For this exercise we took 11 crystals that contain ruthenium and calculated their net spin moments per atom with LDA, using GPAW. The results are in the table. All structures had been relaxed with PBEsol before we ran the calculations described here. The column with the mean atomic mass was taken from the formulas, not from the calculations.

```
crystal,structure,mean atomic mass (u),net moment per atom (μB)
Co3RuSi4,R3,48.8,0.00
CoRuSn2,P6/mmm,99.4,0.04
Fe2RuBiO6,R3,51.8,0.09
NiPt2Ru,Heusler,137.5,0.39
CoNiRu2,P3m1,79.9,0.40
CoNi2Ru,R3m,69.3,0.46
Co3Ni3Ru2,P-4m2,69.4,0.49
CoPdPtRu,Pmmm,115.4,0.50
Co2CuRu,Imm2,70.6,0.66
Co3Cu2Ru,Pmmm,67.5,0.84
Co3Ni2Ru,Pmmm,65.9,0.90
```

Of all the crystals, Co3Ni2Ru had the largest net spin moment per atom (0.90 μB), while Co3RuSi4 had the smallest (0.00 μB). Sorting the crystals by mean atomic mass did not put the net spin moment per atom in any clear order.